## Crystals that contain molybdenum and their calculated density and volume per atom

We calculate the density and volume per atom of 10 crystals that contain molybdenum with r2SCAN, using VASP, and collect the values in the table below. The mean atomic mass in the table is not a result of the calculations but follows from the formula.

```
crystal   structure  density (g/cm³)  volume per atom (Å³)  mean atomic mass (u)
MoS       rock salt             6.62                 16.05                  64.0
MoTe2      P6_3/mmc             7.20                 27.01                 117.0
MoSe2      P6_3/mmc             6.64                 21.16                  84.6
Mo3Br    Cu3Au type             9.19                 16.62                  91.9
MoN2         P4/mbm             8.03                  8.55                  41.3
MoGe      rock salt             8.36                 16.75                  84.3
Mo3Sb          Pmm2            10.12                 16.80                 102.4
MoSb2         P-6m2             7.67                 24.50                 113.2
MoH2       fluorite             7.65                  7.09                  32.7
Mg3MoN4      Pmn2_1             3.65                 12.80                  28.1
```

- Where the mean atomic mass is higher, the volume per atom is mostly larger too.
- The tendency does not hold for Mo3Br and MoSe2. With 91.9 u against 84.6 u, Mo3Br has the higher mean atomic mass, yet its volume per atom is smaller: 16.62 Å³ against 21.16 Å³.
- The volume per atom is largest for MoTe2, at 27.01 Å³, and smallest for MoH2, at 7.09 Å³.